## Calculated Debye temperature, elastic constant C11 and density of crystals of three elements

In this exercise we examine 11 crystals of three elements. The table reports their Debye temperature, elastic constant C11 and density, each calculated with PET-OMat-S as implemented in UPET 0.3.1.

```
crystal,structure,elastic Debye temperature (K),C11 (GPa),density (g/cm³)
NiCu2Pt,P4/mmm,323.18,228.29,12.587
WSiN2,P3m1,612.93,551.61,9.434
Al3AuRu2,P4/mmm,417.28,286.58,9.253
MnFe2Co,R-3m,482.13,255.85,8.916
GaFeCo2,Heusler,461.25,252.26,8.639
NbCrN2,P3m1,374.14,244.41,5.964
CdSn3S4,Pm-3m,263.44,127.07,5.156
LiScTe2,R-3m,236.07,73.84,4.870
Ga2AsP,P3m1,355.05,126.40,4.565
Si2Ge3Sn,I-4m2,335.02,116.66,4.458
LiGaS2,I-42d,350.25,65.18,2.856
```

On the whole, crystals with a higher density also have a higher elastic constant C11. Consider, as a counterexample, NiCu2Pt and MnFe2Co. The density is 12.587 g/cm³ for NiCu2Pt and 8.916 g/cm³ for MnFe2Co, whereas the elastic constant C11 is 228.29 GPa and 255.85 GPa, so the elastic constant C11 of NiCu2Pt is lower despite its higher density. Although the density of WSiN2, 9.434 g/cm³, is close to that of Al3AuRu2, 9.253 g/cm³, their elastic constants C11 differ clearly: 551.61 GPa against 286.58 GPa. Of the crystals in the table, WSiN2 has the highest elastic constant C11, at 551.61 GPa, and LiGaS2 the lowest, at 65.18 GPa.